# Band gap, energy above the bulk and mean nearest-neighbour distance of sheets that contain cadmium

The table lists 8 sheets that contain cadmium. For each one it gives the band gap, energy above the bulk and mean nearest-neighbour distance. All values were calculated with PBE+D3(BJ) in the unnamed plane-wave code.

| crystal | form | band gap (eV) | energy above the bulk (J/m²) | mean nearest-neighbour distance (Å) |
|---|---|---|---|---|
| CaCdI4 | 3 layers | 2.4 | 0.216 | 3.04 |
| MgCdI4 | single layer | 2.3 | 0.218 | 2.94 |
| CaCdBr4 | 2 layers | 3.2 | 0.201 | 2.82 |
| CdPtSb3 | single layer | 0.0 | 0.844 | 2.78 |
| CdCl2 | 4 layers | 3.6 | 0.199 | 2.65 |
| ZnCd3Se4 | 2 layers | 1.4 | 0.504 | 2.62 |
| MgCdCl4 | 2 layers | 4.1 | 0.199 | 2.54 |
| CdMoTeO6 | single layer | 3.3 | 0.528 | 1.87 |

Compare the band gap and energy above the bulk columns. Mostly, where the band gap is larger, the energy above the bulk is lower. Take CdMoTeO6 and CaCdI4. The band gap of CdMoTeO6 is larger (3.3 eV vs. 2.4 eV), but its energy above the bulk is higher (0.528 J/m² vs. 0.216 J/m²). This goes against the trend. Of all crystals in the table, MgCdCl4 has the largest band gap (4.1 eV). CdPtSb3 has the smallest band gap (0.0 eV).